**Calculated volume per atom, transverse speed of sound and longitudinal speed of sound for crystals that contain sulfur**

Below are the volume per atom, transverse speed of sound and longitudinal speed of sound of 11 crystals that contain sulfur. The calculations used GFN1-xTB as implemented in tblite 0.8.0.

\begin{tabular}{lrrrr}
\hline
crystal & structure & volume per atom (Å³) & transverse speed of sound (km/s) & longitudinal speed of sound (km/s) \\
\hline
Zr2HfWS8 & C2/m & 22.79 & 1.598 & 2.896 \\
AgW3S3 & P6\_3/m & 16.95 & 1.632 & 3.659 \\
Zr3HfSe7S & C2 & 25.93 & 1.981 & 3.529 \\
ZrWS4 & Pc & 19.33 & 2.308 & 4.304 \\
Nb2Mo2Se5S & Pm & 18.77 & 2.360 & 4.071 \\
Nb2Mo2Se3S3 & Pm & 18.12 & 2.471 & 4.259 \\
ZrS2 & fluorite & 20.41 & 2.627 & 5.309 \\
Nb2Mo2SeS5 & Pm & 17.42 & 2.772 & 4.720 \\
ZrS2 & Pca2\_1 & 20.37 & 2.838 & 5.244 \\
Ti3SeS2 & P-6m2 & 16.47 & 2.860 & 5.295 \\
TiS2 & Pa-3 & 16.52 & 4.148 & 6.959 \\
\hline
\end{tabular}

The longitudinal speed of sound ranges from 2.896 km/s for Zr2HfWS8 to 6.959 km/s for TiS2. The longitudinal speed of sound and the transverse speed of sound tend to rise together: a higher longitudinal speed of sound usually comes with a higher transverse speed of sound. The tendency does not hold for ZrS2 (fluorite) and ZrS2 (Pca2_1). Although ZrS2 (fluorite) has a higher longitudinal speed of sound (5.309 km/s against 5.244 km/s), its transverse speed of sound of 2.627 km/s is lower than the 2.838 km/s of ZrS2 (Pca2_1). For the 3 entries that contain tungsten, the mean longitudinal speed of sound comes to 3.620 km/s. The other entries average 4.923 km/s.